## Table of mean nearest-neighbour distance and formation energy for crystals of three elements

Below are calculated mean nearest-neighbour distance and formation energy for 11 crystals of three elements. The values come from PBE calculations run in VASP.

| crystal | structure | mean nearest-neighbour distance (Å) | formation energy (eV/atom) |
|---|---|---|---|
| Li2InN | Cmcm | 2.1234 | -0.164 |
| Mg2Ni3P | R-3m | 2.4316 | -0.493 |
| Hf2Si3Ge5 | R3m | 2.4806 | 0.215 |
| GaIn3P4 | R3m | 2.5031 | -0.255 |
| MnAl4Pt | I4/mmm | 2.5413 | -0.460 |
| TaSiGe | Fdd2 | 2.5912 | -0.274 |
| Ga2TeS | Ima2 | 2.6132 | -0.332 |
| Zr3HfSe8 | Pmmm | 2.7895 | -1.007 |
| Cd2TeSe | P-6m2 | 2.9582 | -0.331 |
| K5NCl2 | P4/mmm | 3.0992 | -0.648 |
| CsPbBr3 | Pnma | 3.1516 | -1.410 |

A higher formation energy mostly goes with a smaller mean nearest-neighbour distance. TaSiGe and Mg2Ni3P do not follow this: TaSiGe has the higher formation energy (-0.274 eV/atom against -0.493 eV/atom), but its mean nearest-neighbour distance is larger (2.5912 Å against 2.4316 Å). CsPbBr3 marks the upper end of the mean nearest-neighbour distance range with 3.1516 Å, and Li2InN the lower end with 2.1234 Å.